Calculated values of the substitution energy and density of states near the Fermi level are reported for 11 point defects in crystals that contain osmium. All calculations were performed with VASP at the PBE level.

```
crystal    crystal structure                                                             defect  substitution energy (eV)  DOS within 0.4 eV of the Fermi level (states/eV per atom)
HfOs                    R-3m  Zr-doped, +2% biaxial strain in the (111) plane, cell of 32 atoms                       0.3                                                       0.17
Al13Os4                 C2/m                                         Cd-doped, cell of 34 atoms                       1.7                                                       0.29
AlOs2W               Heusler                                         Si-doped, cell of 32 atoms                       0.9                                                       0.59
CsOs2O6                Fd-3m                                          K-doped, cell of 36 atoms                       0.2                                                       0.60
Os                       hcp                                         Ir-doped, cell of 36 atoms                      -0.1                                                       0.61
Ti2MnOs              Heusler                                         Co-doped, cell of 32 atoms                      -0.5                                                       0.63
AgOsS3                   R3c                                          W-doped, cell of 30 atoms                      -1.2                                                       0.65
LiCuOs2O6                R32                                         Ni-doped, cell of 40 atoms                       0.0                                                       0.65
CuOsO3                  R-3c                                         Au-doped, cell of 40 atoms                       2.5                                                       0.71
HfOs2               P6_3/mmc                                         Ta-doped, cell of 36 atoms                       1.0                                                       0.89
V6OsGe                  Pm-3                                         As-doped, cell of 32 atoms                      -0.2                                                       0.92
```

The densities of states near the Fermi level range from 0.17 states/eV per atom for Zr-doped HfOs to 0.92 states/eV per atom for As-doped V6OsGe. A clear connection between density of states near the Fermi level and substitution energy cannot be established from these data.

The defects are treated as neutral, and their energies refer to atoms exchanged with the pure elements.